In the following table, 15 point defects in crystals that contain oxygen are compared by their maximum atomic spin moment and maximum gap near the Fermi level, each value calculated with HSE06@PBE in GPAW. Prior to the calculations reported here, each structure was relaxed with PBE.

```json
[
  {"crystal": "KIO4", "crystal structure": "I4_1/a", "defect": "S-doped, cell of 24 atoms", "max. spin moment of an atom (μB)": 0.15, "max. gap near the Fermi level (eV)": 2.47},
  {"crystal": "Y2SiGeO7", "crystal structure": "Cm", "defect": "Cl-doped, cell of 33 atoms", "max. spin moment of an atom (μB)": 0.17, "max. gap near the Fermi level (eV)": 3.43},
  {"crystal": "SiO2", "crystal structure": "P4_12_12", "defect": "12.5% Sb", "max. spin moment of an atom (μB)": 0.18, "max. gap near the Fermi level (eV)": 3.31},
  {"crystal": "NaGaSi2O6", "crystal structure": "C2/c", "defect": "12.5% Sb", "max. spin moment of an atom (μB)": 0.20, "max. gap near the Fermi level (eV)": 2.82},
  {"crystal": "LiCdPO4", "crystal structure": "C2", "defect": "Tl-doped, +1.6% biaxial strain in the (110) plane, cell of 35 atoms", "max. spin moment of an atom (μB)": 0.22, "max. gap near the Fermi level (eV)": 2.16},
  {"crystal": "YNbO4", "crystal structure": "C2/c", "defect": "6.25% N", "max. spin moment of an atom (μB)": 0.24, "max. gap near the Fermi level (eV)": 2.85},
  {"crystal": "Sr4TaAlO8", "crystal structure": "C2/m", "defect": "12.5% N", "max. spin moment of an atom (μB)": 0.25, "max. gap near the Fermi level (eV)": 2.32},
  {"crystal": "LuYSi2O7", "crystal structure": "C2", "defect": "14.3% N", "max. spin moment of an atom (μB)": 0.27, "max. gap near the Fermi level (eV)": 3.10},
  {"crystal": "SiSn3O8", "crystal structure": "R-3", "defect": "N-doped, cell of 24 atoms", "max. spin moment of an atom (μB)": 0.29, "max. gap near the Fermi level (eV)": 2.53},
  {"crystal": "SnSiO4", "crystal structure": "Cmmm", "defect": "3.12% N, +3% biaxial strain in the (010) plane", "max. spin moment of an atom (μB)": 0.31, "max. gap near the Fermi level (eV)": 2.95},
  {"crystal": "Ta3SbO10", "crystal structure": "Pm", "defect": "5% N", "max. spin moment of an atom (μB)": 0.33, "max. gap near the Fermi level (eV)": 2.19},
  {"crystal": "GeSnO4", "crystal structure": "Cmmm", "defect": "F interstitial, cell of 25 atoms", "max. spin moment of an atom (μB)": 0.43, "max. gap near the Fermi level (eV)": 2.71},
  {"crystal": "Al2O3", "crystal structure": "C2/m", "defect": "Zr-doped, cell of 30 atoms", "max. spin moment of an atom (μB)": 0.50, "max. gap near the Fermi level (eV)": 4.42},
  {"crystal": "LaYTa2O8", "crystal structure": "P2", "defect": "W-doped, cell of 24 atoms", "max. spin moment of an atom (μB)": 0.63, "max. gap near the Fermi level (eV)": 3.42},
  {"crystal": "BaCaW2O8", "crystal structure": "I-4", "defect": "Cl-doped, cell of 24 atoms", "max. spin moment of an atom (μB)": 0.64, "max. gap near the Fermi level (eV)": 3.28}
]
```

Of all the entries, Zr-doped Al2O3 reaches the largest maximum gap near the Fermi level and Tl-doped LiCdPO4 the smallest maximum gap near the Fermi level, at 4.42 eV and 2.16 eV respectively. As far as this table shows, the maximum atomic spin moment cannot be told from the maximum gap near the Fermi level. SiO2 with 12.5% Sb and Cl-doped BaCaW2O8 have nearly the same maximum gap near the Fermi level, 3.31 eV and 3.28 eV, but clearly different maximum atomic spin moment, 0.18 μB and 0.64 μB.